**Computed defect formation energy and maximum shift of a host atom for a set of silicon vacancies**

Below are 19 silicon vacancies. For each one, VASP 6.6.1 calculations at the PBEsol level give the defect formation energy and maximum shift of a host atom shown.

| crystal | crystal structure | defect | defect formation energy (eV) | max. shift of a host atom (Å) |
|---|---|---|---|---|
| TiPt3Si4 | Pm | Si vacancy (site 3 of 4), cell of 31 atoms | 2.14 | 0.35 |
| HfTiSi4 | F222 | Si vacancy (10-fold site), cell of 35 atoms | 2.73 | 0.05 |
| W3MoSi8 | P2/m | Si vacancy (site 3 of 4), cell of 23 atoms | 3.04 | 0.12 |
| SiGeO4 | Cmmm | Si vacancy, cell of 23 atoms | 14.27 | 0.19 |
| Si3C | R-3m | Si vacancy (next to 4 Si), cell of 31 atoms | -1.23 | 0.45 |
| ZrSiS | P4/nmm | Si vacancy, −2.4% biaxial strain in the (001) plane, cell of 23 atoms | 2.12 | 0.07 |
| Nb2MoSi6 | C222 | Si vacancy (next to 3 Mo, 2 Nb and 9 Si), cell of 35 atoms | 2.43 | 0.19 |
| TaSiAs | P4/nmm | Si vacancy, cell of 23 atoms | 2.29 | 0.09 |
| Si3Sn | R3m | Si vacancy (next to 3 Si and 1 Sn), cell of 27 atoms | 1.72 | 2.06 |
| SiGe5Sn2 | R3m | Si vacancy, cell of 31 atoms | 1.28 | 0.37 |
| ZrTiSi2 | P2_1/m | Si vacancy (next to 2 Si, 3 Ti and 4 Zr), cell of 31 atoms | 2.94 | 0.11 |
| MoSi3C4 | P3m1 | Si vacancy (site 1 of 3), cell of 31 atoms | 5.28 | 0.24 |
| SiB3 | Imma | Si vacancy (site 2 of 2), cell of 31 atoms | 3.23 | 0.25 |
| Si5Sn | P-3m1 | Si vacancy (site 1 of 5), cell of 35 atoms | 3.02 | 0.65 |
| ZrHfSi2 | Pmn2_1 | Si vacancy (next to 4 Hf, 2 Si and 3 Zr), cell of 31 atoms | 2.99 | 0.10 |
| ZrSiO4 | I4_1/amd | Si vacancy, cell of 35 atoms | 15.29 | 0.08 |
| SiC | R3m | Si vacancy (site 2 of 5), cell of 39 atoms | 6.75 | 0.31 |
| TiSiO4 | F-43m | Si vacancy, cell of 23 atoms | 16.76 | 0.06 |
| MgSiO3 | C2/m | Si vacancy, cell of 29 atoms | 10.93 | 0.90 |

In this table the maximum shift of a host atom does not follow the defect formation energy in any clear way. If you average the maximum shift of a host atom over the 3 crystals that contain tin, you get 1.03 Å. For the remaining crystals you get 0.22 Å. The Si vacancy in Si3Sn has the largest maximum shift of a host atom in the table, 2.06 Å, and the Si vacancy in HfTiSi4 has the smallest, 0.05 Å. The defect energies assume neutral defects and atoms exchanged with the pure elements.